Calculated elastic constant C33, elastic constant C13, basal-plane Drude plasma energy and elastic constant C44 of crystals that contain tantalum

Ran 9 crystals that contain tantalum in the unnamed plane-wave code with r2SCAN. The table lists the resulting elastic constant C33, elastic constant C13, basal-plane Drude plasma energy and elastic constant C44.

| crystal | structure | C33 (GPa) | C13 (GPa) | basal-plane Drude plasma energy (eV) | C44 (GPa) |
|---|---|---|---|---|---|
| TaW2Mo | P4mm | 472 | 177.3 | 7.122 | 112 |
| ZrTaSi2 | R-3m | 184 | 115.5 | 4.383 | 105 |
| TaNbSi | P3m1 | 280 | 140.6 | 4.985 | 77 |
| TaWC | P3m1 | 554 | 194.5 | 5.608 | 162 |
| TiTaMo | P3m1 | 261 | 139.3 | 4.351 | 90 |
| TaNbMo | P3m1 | 241 | 180.7 | 7.240 | 77 |
| TaNbC | P-3m1 | 488 | 134.8 | 3.411 | 113 |
| TaWMoN3 | P3m1 | 721 | 237.2 | 5.721 | 127 |
| TaVMoP3 | P3m1 | 429 | 156.4 | 3.423 | 189 |

Trend: higher elastic constant C13, higher basal-plane Drude plasma energy. It holds for most rows, not all. TaWC is an exception with respect to TaW2Mo. Its elastic constant C13 is higher (194.5 GPa against 177.3 GPa), but its basal-plane Drude plasma energy is lower (5.608 eV against 7.122 eV).

Basal-plane Drude plasma energy runs from 3.411 eV for TaNbC up to 7.240 eV for TaNbMo. Of these crystals, 3 contain tungsten. Their basal-plane Drude plasma energies average 6.150 eV, against 4.632 eV for the others.